**The band gap and electron affinity of films with (11-20) faces from calculation**

The table lists the band gap and electron affinity of 9 films with (11-20) faces. I calculated all values with PBEsol in CP2K. I took the structures from an earlier relaxation with r2SCAN.

| crystal | crystal structure | film | band gap (eV) | electron affinity (eV) |
|---|---|---|---|---|
| BaSrO2(11-20) | P-6m2 | 3.6 Å | 1.14 | 0.843 |
| Li5NCl2(11-20) | R-3m | 3.6 Å | 1.31 | 1.987 |
| Ba2Li2CS(11-20) | P-6m2 | 8.3 Å | 0.19 | 2.067 |
| Si3Sn(11-20) | P3m1 | 8.0 Å, H-capped | 1.54 | 3.211 |
| MgZn4S5(11-20) | R3m | 7.8 Å | 2.60 | 3.588 |
| AlAs(11-20) | wurtzite | 18.0 Å | 1.45 | 3.717 |
| Zn3SeS2(11-20) | P3m1 | 7.7 Å | 2.18 | 3.732 |
| LiBC(11-20) | P6_3/mmc | 4.1 Å | 0.28 | 3.768 |
| Al2PN(11-20) | R3m | 6.9 Å | 1.30 | 4.091 |

Across the table, the band gap and the electron affinity vary without a clear pattern between them. In this set, Al2PN(11-20) has the largest electron affinity and BaSrO2(11-20) the smallest electron affinity, with values of 4.091 eV and 0.843 eV.